The following table gives calculated minimum direct gaps for 13 crystals of space group C2/c. The calculations used PBE and were carried out in SIESTA. The structures used here were first relaxed with PBEsol. The tabulated values were then calculated on those fixed structures. The mean atomic mass is listed for reference only. It is taken from the formula and was not calculated.

```
crystal    mean atomic mass (u)  minimum direct gap (eV)
AlCuW2O8                  48.85                    1.089
LaNbO4                    49.30                    3.749
KAgSiO3                   37.18                    1.755
Nb2O5                     37.97                    2.639
La2SO6                    45.10                    5.073
NaSi                      25.54                    1.264
NaVO3                     24.39                    3.310
Sr2ScTaO6                 49.71                    3.454
RbLiF2                    32.60                    6.549
AlAgW2O8                  52.54                    1.899
MgGeO3                    28.99                    2.765
YNbO4                     40.97                    3.685
TaAlO4                    45.32                    3.318
```

Of the crystals listed, RbLiF2 has the largest minimum direct gap (6.549 eV) and AlCuW2O8 has the smallest minimum direct gap (1.089 eV). The minimum direct gap and the mean atomic mass of these crystals do not follow each other in any clear way. Compare NaVO3 (minimum direct gap 3.310 eV) with TaAlO4 (minimum direct gap 3.318 eV). The minimum direct gap is nearly the same, yet the mean atomic mass is 24.39 u in one case and 45.32 u in the other. Averaged over the 3 crystals that contain aluminium, the minimum direct gap is 2.102 eV, compared with 3.424 eV for the remaining crystals.